We consider 12 crystals that contain oxygen. Their minimum direct gaps were calculated at the r2SCAN0 level with VASP and are listed in the table. Relaxation of the crystal structures had been carried out earlier, with r2SCAN. The mean atomic mass is given for reference and follows from the formula, not from the calculations.

```
crystal,minimum direct gap (eV),mean atomic mass (u)
BaTi2PbO6 (P4mm),4.52,53.63
BaNaTiBiO6 (F-43m),3.21,51.32
V2ZnO6 (C2/m),4.65,29.25
LiNbO3 (R3c),6.18,29.57
La2Hf2O7 (Fd-3m),7.25,67.89
MnSnO3 (R-3),3.66,44.33
InGaZnO4 (R3m),4.02,44.85
LuScAlInO6 (R3),6.56,45.77
Ta2O5 (Pbam),5.57,63.13
BaCaZr2O6 (P4/mmm),6.33,45.59
BeO (P4_2/mnm),10.44,12.51
BaCaTi2O6 (P4mm),4.96,36.91
```

The data give no clear sign that the mean atomic mass depends on the minimum direct gap. Taking only the 3 crystals that contain titanium, the mean minimum direct gap comes to 4.23 eV. Over all other entries it is 6.07 eV.